The effective hole mass and band gap of crystals that contain chlorine

Using GPAW 26.7.0 at the r2SCAN+D3(BJ) level, we obtain the effective hole mass and band gap for 11 crystals that contain chlorine. The table below summarizes them. Whether every crystal considered here can be made lies beyond what such calculations show. A few exist only on paper.

| crystal | hole mass (mₑ) | band gap (eV) |
|---|---|---|
| AlCdS2Cl (P2/m) | 0.85 | 1.84 |
| SiPCl (Cc) | 0.42 | 0.94 |
| Bi2S2ICl (Pmn2_1) | 0.96 | 2.13 |
| K2NaAsCl6 (Fm-3m) | 2.22 | 3.37 |
| Bi2Se2ICl (Pmn2_1) | 0.82 | 1.79 |
| TeCl (C2/m) | 1.76 | 1.03 |
| HgCl (I4/mmm) | 1.22 | 2.64 |
| AgBiPCl (R3m) | 0.52 | 0.79 |
| CsPbCl3 (cubic perovskite) | 0.20 | 2.30 |
| AsCl3 (P2_12_12_1) | 3.41 | 4.14 |
| NbCl3O (P4_2/mnm) | 1.87 | 2.77 |

Among these crystals, AsCl3 has the largest effective hole mass, 3.41 mₑ, and CsPbCl3 the smallest, 0.20 mₑ. On the whole, the effective hole mass grows with the band gap, although the trend admits exceptions. Compare CsPbCl3 with TeCl. The band gap of CsPbCl3 is larger (2.30 eV against 1.03 eV), while its effective hole mass is smaller (0.20 mₑ against 1.76 mₑ).